## Crystals of space group P4/mbm: density, formation energy and mean nearest-neighbour distance

This record gives calculated density, formation energy and mean nearest-neighbour distance for 9 crystals of space group P4/mbm. The calculations were run in UPET 0.3.1 with PET-OMat-S. The mean atomic mass listed was obtained from the formula of each crystal.

| crystal | density (g/cm³) | formation energy (eV/atom) | mean nearest-neighbour distance (Å) | mean atomic mass (u) |
|---|---|---|---|---|
| LaB2C2 | 5.30 | -0.49 | 1.80 | 37 |
| CeB2C2 | 5.69 | -0.49 | 1.78 | 37 |
| NaScI2N2 | 3.23 | -0.87 | 2.31 | 58 |
| Sc2InNi2 | 6.23 | -0.54 | 2.64 | 64 |
| Ga5Mo2 | 7.87 | -0.09 | 2.69 | 77 |
| Ge2Sn3 | 6.75 | 0.16 | 3.03 | 100 |
| Ta3B2 | 14.73 | -0.67 | 2.25 | 113 |
| Y2Pd2Pb | 8.69 | -0.85 | 2.94 | 120 |
| CsSnI3 | 4.30 | -1.08 | 3.34 | 126 |

The largest mean nearest-neighbour distance in the table belonged to CsSnI3, at 3.34 Å, and the smallest to CeB2C2, at 1.78 Å. A higher mean atomic mass mostly went together with a larger mean nearest-neighbour distance. Ta3B2 and Sc2InNi2 went against this trend. Ta3B2 had the higher mean atomic mass of the two (113 u against 64 u), yet its mean nearest-neighbour distance was smaller: 2.25 Å against 2.64 Å.